### Calculated lattice parameter a and elastic constant C44 for crystals of space group P-6m2

The values below were calculated, not measured. They cover lattice parameter a and elastic constant C44 for 7 crystals of space group P-6m2 and were obtained with HSE06 in VASP. The mean atomic mass needed no calculation beyond the formula.

| crystal | mean atomic mass (u) | a (Å) | C44 (GPa) |
|---|---|---|---|
| Al2CuAgO4 | 36.17 | 2.8731 | 22.6 |
| Sc2CuAgO4 | 40.67 | 3.2265 | 15.6 |
| Ga2CuAgO4 | 46.86 | 2.9938 | 19.3 |
| Y2CuAgO4 | 51.65 | 3.5131 | 13.1 |
| CsZnP | 76.42 | 4.1286 | 14.5 |
| CsZnAs | 91.07 | 4.2718 | 13.1 |
| CsZnSb | 106.68 | 4.5905 | 10.4 |

At the top of the range in elastic constant C44 stood Al2CuAgO4 with 22.6 GPa, and at the bottom CsZnSb with 10.4 GPa. In most pairs of crystals, the one with the higher elastic constant C44 had the smaller lattice parameter a. The comparison of CsZnP with Y2CuAgO4 ran the other way. With 14.5 GPa against 13.1 GPa, CsZnP had the higher elastic constant C44, yet its lattice parameter a of 4.1286 Å was larger than the 3.5131 Å of Y2CuAgO4. The series CsZnP 14.5 GPa, CsZnAs 13.1 GPa, CsZnSb 10.4 GPa replaced one element by the next in its group, and each step lowered the elastic constant C44. The 4 crystals that contain oxygen had a mean elastic constant C44 of 17.6 GPa, the others one of 12.7 GPa.